Calculated elastic constant C11 and transverse speed of sound for crystals that contain tin

For 9 crystals that contain tin, we calculated the elastic constant C11 and transverse speed of sound with MACE-MPA-0, using MACE, and collect the results here.

```
crystal    structure  C11 (GPa)  transverse speed of sound (km/s)
InCuSnBi        P3m1         57                               1.1
InCuSn2        P-6m2         63                               1.3
InAu6Sn        P-6m2        128                               0.8
In2Ni3Sn      P6/mmm        185                               2.5
ScCuSn2O6         R3        252                               3.1
CaSnSO2       P4/mmm        254                               3.3
Cd2SiSnO6      Fm-3m        285                               2.0
BaAl2SnO6         R3        294                               3.4
SrAl2SnO6         R3        315                               3.9
```

Looking across the table, elastic constant C11 and transverse speed of sound mostly move together, a higher elastic constant C11 usually meaning a higher transverse speed of sound. Compare Cd2SiSnO6 and ScCuSn2O6: Cd2SiSnO6 has the higher elastic constant C11, 285 GPa against 252 GPa, yet its transverse speed of sound of 2.0 km/s is lower than the 3.1 km/s found for ScCuSn2O6.